Calculated degree of spin polarisation near the Fermi level, density of states near the Fermi level and net spin moment per atom for crystals that contain iron

Here we list degree of spin polarisation near the Fermi level, density of states near the Fermi level and net spin moment per atom for 9 crystals that contain iron. The calculations used r2SCAN and were run in VASP. Before these calculations, all structures had been relaxed with PBE. Mean atomic mass comes from the chemical formula, not from the calculations.

```
crystal             degree of spin polarisation (%)  DOS within 0.2 eV of the Fermi level (states/eV per atom)  net moment per atom (μB)  mean atomic mass (u)
GaFe3Mo3Ge (Pm)                                 6.5                                                        0.5                      0.88                 74.72
Fe4As (P-43m)                                  15.5                                                        0.9                      2.22                 59.66
Fe3GeSn (R3m)                                  33.4                                                        0.6                      1.41                 71.78
SrFe2PbO6 (P4/mmm)                             35.0                                                        0.1                      0.78                 50.25
FeB (Pnma)                                     43.2                                                        0.6                      0.98                 33.33
Fe3Ni3Pt2 (Pmmm)                               46.8                                                        0.5                      1.55                 91.72
MnFe2Ni3 (P2/m)                                51.4                                                        0.6                      1.90                 57.12
Fe2CoNi (Pmm2)                                 67.6                                                        0.8                      2.02                 57.33
Fe4Co3 (R3)                                    70.4                                                        0.9                      2.33                 57.17
```

The table shows a trend. Where the density of states near the Fermi level is higher, the net spin moment per atom is mostly larger. The trend does not hold for FeB and Fe3Ni3Pt2. Density of states near the Fermi level: 0.6 states/eV per atom for FeB, 0.5 states/eV per atom for Fe3Ni3Pt2. Net spin moment per atom: 0.98 μB for FeB, 1.55 μB for Fe3Ni3Pt2. So FeB has the higher density of states near the Fermi level, but its net spin moment per atom is smaller. Fe4Co3 has the largest net spin moment per atom in the table, 2.33 μB. SrFe2PbO6 has the smallest net spin moment per atom, 0.78 μB.